This table collects the calculated change in volume per atom, distance to the site's neighbours and substitution energy of 6 hafnium-doped crystals. All values come from PBE calculations carried out in CP2K.

| crystal | crystal structure | defect | change in volume (%) | mean distance to neighbours (Å) | substitution energy (eV) |
|---|---|---|---|---|---|
| K2NbSbO6 | Fm-3m | Hf-doped, cell of 40 atoms | 1.11 | 2.06 | -0.777 |
| KLaTi2O6 | Amm2 | Hf-doped, cell of 30 atoms | 2.16 | 2.06 | -1.438 |
| YNbO4 | P2_1 | Hf-doped, cell of 24 atoms | -2.99 | 2.17 | 0.389 |
| Zr2N | P4_2/mnm | Hf-doped, cell of 24 atoms | -0.30 | 2.23 | -0.117 |
| Zr2SeC | R-3m | Hf-doped, cell of 28 atoms | -0.27 | 2.29 | 0.015 |
| ScTaMo4 | F-43m | Hf-doped, cell of 24 atoms | -0.01 | 3.15 | -0.544 |

The values of change in volume per atom span the interval between Hf-doped YNbO4, with -2.99 %, and Hf-doped KLaTi2O6, with 2.16 %. The substitution energies and changes in volume per atom broadly run in opposite directions: crystals with a higher substitution energy mostly show a smaller change in volume per atom. One departure from the tendency involves Hf-doped Zr2SeC and Hf-doped Zr2N. Although Hf-doped Zr2SeC has the higher substitution energy of the two, at 0.015 eV against -0.117 eV, its change in volume per atom of -0.27 % is larger than the -0.30 % of Hf-doped Zr2N. Each defect is neutral. Its energy is given for exchange of atoms with the pure elements.